The band gap and effective hole mass of crystals of space group P1

This table collects 8 crystals of space group P1 together with their band gap and effective hole mass. The values come from calculations with GLLB-SC, run in GPAW 26.7.0. Keep in mind that the structures were first relaxed with PBE, and only then were the values calculated with another method. Unlike the other columns, the mean atomic mass is not calculated from the crystal structure but from the formula alone.

| crystal | band gap (eV) | hole mass (mₑ) | mean atomic mass (u) |
|---|---|---|---|
| GaBiSb2Se6 | 2.17 | 1.079 | 99.6 |
| TiSi2GeN4O2 | 4.49 | 3.421 | 26.5 |
| Mg3ZnSi2Ge2N8 | 4.83 | 1.474 | 28.2 |
| GeSnSb4Se8 | 0.34 | 0.203 | 93.6 |
| Li3TaTe4O12 | 4.94 | 2.992 | 45.2 |
| MgZnSiGeN4 | 4.54 | 1.400 | 30.8 |
| MgZn3Si4N8 | 5.10 | 1.296 | 27.8 |
| GeSnSb4Te8 | 0.37 | 0.141 | 121.4 |

Of all the crystals in the table, TiSi2GeN4O2 has the largest effective hole mass, 3.421 mₑ, and GeSnSb4Te8 has the smallest, 0.141 mₑ. As a general tendency, the mean atomic mass is lower where the effective hole mass is larger.

The trend is not followed by Li3TaTe4O12 and MgZn3Si4N8. The effective hole mass of Li3TaTe4O12 is larger (2.992 mₑ, against 1.296 mₑ for MgZn3Si4N8), while the mean atomic mass of Li3TaTe4O12, at 45.2 u, is higher than the 27.8 u of MgZn3Si4N8. On average, the effective hole mass is 0.474 mₑ for the 3 crystals that contain antimony and 2.117 mₑ for the remaining ones.